**Minimum direct gaps calculated for crystals that contain tin**

Calculated values of the minimum direct gaps for 11 crystals that contain tin are summarized below. The calculations used RPBE as implemented in SIESTA 5.4.2. The geometries were taken from a preceding relaxation with PBE. The mean atomic mass in the table is not a result of the calculations but follows directly from the formula.

\begin{tabular}{lrr}
\hline
crystal & minimum direct gap (eV) & mean atomic mass (u) \\
\hline
SrSn2PbO6 (I-42m) & 1.6 & 63 \\
Sr3Hf2SnO9 (P4/mmm) & 3.1 & 59 \\
Ba2SrSn3O9 (P4/mmm) & 1.1 & 57 \\
HfTi2Sn3O9 (P4mm) & 2.0 & 52 \\
SnO2 (rutile) & 0.5 & 50 \\
SnO2 (I4\_1/amd) & 1.5 & 50 \\
Sr2ZrSnO6 (Amm2) & 2.7 & 48 \\
Sr2ZrSnO6 (I4/m) & 3.8 & 48 \\
ScNbSn2O6 (Amm2) & 2.4 & 47 \\
Zn2GeSnO6 (R3) & 1.9 & 42 \\
SnSiO4 (Pmn2\_1) & 1.6 & 35 \\
\hline
\end{tabular}

Within this table, the minimum direct gap and the mean atomic mass show no clear relation. The 5 crystals that contain strontium have a mean minimum direct gap of 2.5 eV, the others one of 1.6 eV. The largest minimum direct gap in the table belongs to Sr2ZrSnO6 (I4/m) (3.8 eV), and the smallest to SnO2 (rutile) (0.5 eV).

The calculations say nothing about whether all of these crystals can be made, and several of them exist so far only on paper.